Crystals that contain bismuth, effective electron mass and band gap

I calculated the effective electron mass and band gap of 14 crystals that contain bismuth with r2SCAN, using VASP 6.6.1, and collected the results in the table below.

<table>
<tr><th>crystal</th><th>structure</th><th>electron mass (mₑ)</th><th>band gap (eV)</th></tr>
<tr><td>KHf2BiS6</td><td>P4/mmm</td><td>0.33</td><td>0.487</td></tr>
<tr><td>SnPbBi2Cl2O4</td><td>Amm2</td><td>0.37</td><td>1.862</td></tr>
<tr><td>Si2Bi2O7</td><td>Fd-3m</td><td>0.38</td><td>3.114</td></tr>
<tr><td>LaAl2BiO6</td><td>Imm2</td><td>0.38</td><td>3.833</td></tr>
<tr><td>Bi4SeS3I4</td><td>Pm</td><td>0.39</td><td>2.029</td></tr>
<tr><td>Na2BiSbO6</td><td>R3</td><td>0.45</td><td>2.149</td></tr>
<tr><td>KHf2BiO6</td><td>I-42m</td><td>0.46</td><td>2.790</td></tr>
<tr><td>TiFeBi2O6</td><td>Amm2</td><td>0.55</td><td>0.360</td></tr>
<tr><td>V4Fe4BiSb3</td><td>P-43m</td><td>0.60</td><td>0.556</td></tr>
<tr><td>ScInBi2O6</td><td>R3</td><td>0.72</td><td>3.377</td></tr>
<tr><td>BiCl3</td><td>P6_3/m</td><td>0.78</td><td>3.453</td></tr>
<tr><td>GaBiTeS2</td><td>Imm2</td><td>0.79</td><td>1.205</td></tr>
<tr><td>La3In4BiO12</td><td>Pm</td><td>1.10</td><td>3.455</td></tr>
<tr><td>Sc2TaBiO8</td><td>I-4</td><td>1.35</td><td>2.032</td></tr>
</table>

The effective electron mass and the band gap do not follow each other in any clear way here. With effective electron mass values of 0.78 mₑ and 0.79 mₑ, BiCl3 and GaBiTeS2 are almost alike in this respect. Their band gap values, 3.453 eV and 1.205 eV, are not.